Minimum direct gap, mean nearest-neighbour distance, maximum zone-centre phonon frequency without LO shift and minimum optical phonon frequency of crystals of space group P3m1

For 12 crystals of space group P3m1, we collect here the minimum direct gap, mean nearest-neighbour distance, maximum zone-centre phonon frequency without LO shift and minimum optical phonon frequency as obtained from AM05 calculations carried out in SIESTA 5.4.2.

```
crystal      minimum direct gap (eV)  mean nearest-neighbour distance (Å)  max. phonon at Γ, no LO shift (cm⁻¹)  min. optical phonon at Γ (cm⁻¹)
GaBN2                            3.4                                1.659                                  1064                              259
ScBN2                            2.0                                1.693                                  1070                              193
InBN2                            0.8                                1.714                                  1137                              185
ZnSiN2                           0.8                                1.783                                  1004                              165
CuAgCl2                          0.7                                2.376                                   248                               22
CdZnS2                           1.6                                2.393                                   321                               59
MgZnPI                           1.0                                2.446                                   403                               62
AlGaInAs3                        0.3                                2.494                                   363                               45
Li3LaAsP                         0.8                                2.658                                   458                              105
ZnCd3Te2Se2                      0.2                                2.674                                   199                               23
MgCd3Te2Se2                      0.6                                2.708                                   249                               25
Pb2TeSe                          1.0                                3.025                                   120                               29
```

- The minimum direct gap ranges from 0.2 eV for ZnCd3Te2Se2 to 3.4 eV for GaBN2.
- On the whole, the minimum direct gap is larger where the minimum optical phonon frequency is higher, although the trend is not strict.
- Among the departures from this tendency is InBN2. Its minimum optical phonon frequency of 185 cm⁻¹ exceeds the 59 cm⁻¹ of CdZnS2, whereas its minimum direct gap (0.8 eV) is smaller than the 1.6 eV found for CdZnS2.